Overview of electron affinity and ionisation energy in films that contain sulfur

Below are the electron affinity and ionisation energy of 8 films that contain sulfur. All values come from PBE calculations run in GPAW 26.7.0. Geometries come from a prior relaxation with PBEsol.

\begin{tabular}{lrrrr}
\hline
crystal & crystal structure & film & electron affinity (eV) & ionisation energy (eV) \\
\hline
ZnS(10-10) & wurtzite & 6.6 Å & 3.5 & 5.949 \\
PbSnS2(110) & P4/mmm & 14.6 Å & 3.4 & 3.432 \\
TiSnS4(110) & Imma & 5.0 Å & 5.2 & 5.905 \\
CdS(11-20) & wurtzite & 6.2 Å & 4.0 & 6.111 \\
CdZnS2(11-20) & R3m & 3.9 Å & 3.4 & 6.039 \\
PdSeS(010) & P2\_1/c & 8.5 Å & 4.7 & 4.763 \\
VBS4(100) & I-4 & 10.1 Å & 5.1 & 5.236 \\
NaBiSeS(11-20) & R3m & 8.2 Å & 3.1 & 4.782 \\
\hline
\end{tabular}

No consistent trend links the ionisation energy to the electron affinity across these crystals. The largest and smallest values of ionisation energy are found for CdS(11-20) (6.111 eV) and PbSnS2(110) (3.432 eV) respectively. PdSeS(010) and NaBiSeS(11-20) have nearly the same ionisation energy (4.763 eV and 4.782 eV) but clearly different electron affinity (4.7 eV and 3.1 eV).